## Calculated band gaps for crystals of three elements

What follows is a table of band gaps for 9 crystals of three elements, computed with HSE06 in the unnamed plane-wave code. Unlike the other columns, the mean atomic mass is simply worked out from the formula and is not a computed result.

```
crystal          structure  mean atomic mass (u)  band gap (eV)
LaAlO3                R-3c                  42.8           4.92
Cs2SnI6              Fm-3m                 127.3           0.96
Al2GaP3               Imm2                  36.1           2.28
Al2SbP              Pmc2_1                  51.7           1.48
Si2N2O              Cmc2_1                  20.0           6.54
CsSnBr3              Pm-3m                  98.3           1.02
GaAl3As4              Amm2                  56.3           1.96
Ga2BAs3               P3m1                  62.5           0.78
CsSnBr3   cubic perovskite                  98.3           3.83
```

Si2N2O has the largest band gap in the table, at 6.54 eV. The smallest band gap belongs to Ga2BAs3, at 0.78 eV. As a rough guide, the crystals whose band gap is larger are mostly the ones whose mean atomic mass is lower. Compare CsSnBr3 (cubic perovskite) with Al2SbP: the band gap is 3.83 eV for CsSnBr3 (cubic perovskite) and 1.48 eV for Al2SbP, so CsSnBr3 (cubic perovskite) has the larger band gap. Even so, its mean atomic mass of 98.3 u is higher than the 51.7 u of Al2SbP.